**The densities of states near the Fermi level of crystals that contain tin**

For 14 crystals that contain tin, the densities of states near the Fermi level were calculated with rev-vdW-DF2, using CP2K. The results are collected in the table that follows. The crystal structures used here had previously been relaxed with PBE. The mean atomic mass is included for reference. It depends only on the formula and not on any calculation.

```
crystal           DOS within 0.2 eV of the Fermi level (states/eV per atom)  mean atomic mass (u)
SnGeSiC (P3m1)                                                         0.05                    58
Si3SnC2 (P3m1)                                                         0.06                    38
Ge5Sn (P3m1)                                                           0.07                    80
Si5Ge4Sn (R3m)                                                         0.07                    55
SiGe2Sn (P3m1)                                                         0.08                    73
Ge2SnPb2C (P3m1)                                                       0.21                   115
CuAg5Sn2 (Pmm2)                                                        0.29                   105
CuAuSn2 (P-3m1)                                                        0.34                   124
CuAuPtSn (F-43m)                                                       0.43                   144
Au3Pd3Sn2 (R-3m)                                                       0.44                   143
AuSn4 (Ccce)                                                           0.47                   134
Sn5Sb (Cm)                                                             0.51                   119
InAuPtSn (F-43m)                                                       0.51                   156
Mo2Ge2SnC (P3m1)                                                       0.77                    78
```

Broadly speaking, density of states near the Fermi level and mean atomic mass increase together in this table. The tendency does not hold everywhere. For Mo2Ge2SnC, the density of states near the Fermi level is 0.77 states/eV per atom, above the 0.34 states/eV per atom of CuAuSn2, but the mean atomic mass of Mo2Ge2SnC, 78 u, is lower than that of CuAuSn2, 124 u. Of all the entries, Mo2Ge2SnC shows the highest density of states near the Fermi level and SnGeSiC the lowest: 0.77 states/eV per atom against 0.05 states/eV per atom.